Table of crystals that contain indium with their mean nearest-neighbour distance, density, bulk modulus and Young's modulus

Calculations with PET-OMat-S+D3(BJ), run in UPET, provide the mean nearest-neighbour distance, density, bulk modulus and Young's modulus of the 12 crystals that contain indium in the table below.

| crystal | structure | mean nearest-neighbour distance (Å) | density (g/cm³) | bulk modulus (GPa) | Young's modulus (GPa) |
|---|---|---|---|---|---|
| GaIn3Se4 | P2_1/m | 2.59 | 5.372 | 29.08 | 39.18 |
| GaIn5Se5S | Cm | 2.58 | 5.279 | 28.47 | 40.56 |
| In2SeS | P-3m1 | 2.60 | 5.075 | 31.70 | 42.03 |
| InSb | wurtzite | 2.83 | 5.591 | 37.61 | 43.69 |
| In4Cu4TeSe3S4 | P1 | 2.38 | 5.420 | 60.70 | 56.58 |
| Ga5InBi3As3 | P3m1 | 2.59 | 6.388 | 48.83 | 58.83 |
| Ga5InSb6 | P3m1 | 2.67 | 5.534 | 48.38 | 63.75 |
| GaIn4Sb2P3 | Cm | 2.54 | 5.183 | 53.54 | 67.77 |
| GaIn5As6 | Cm | 2.57 | 5.483 | 55.94 | 68.07 |
| AlIn2As2P | I-4m2 | 2.51 | 4.749 | 63.45 | 77.75 |
| YInN2 | P-4m2 | 2.21 | 5.697 | 115.26 | 85.86 |
| ScAlIn2N4 | P2/m | 2.18 | 6.597 | 198.76 | 282.14 |

In most cases, a crystal with a higher Young's modulus also shows a higher bulk modulus. Ga5InSb6 runs against this tendency: its Young's modulus is higher than that of In4Cu4TeSe3S4 (63.75 GPa against 56.58 GPa), yet its bulk modulus is lower (48.38 GPa against 60.70 GPa). The bulk modulus ranges from 28.47 GPa for GaIn5Se5S to 198.76 GPa for ScAlIn2N4.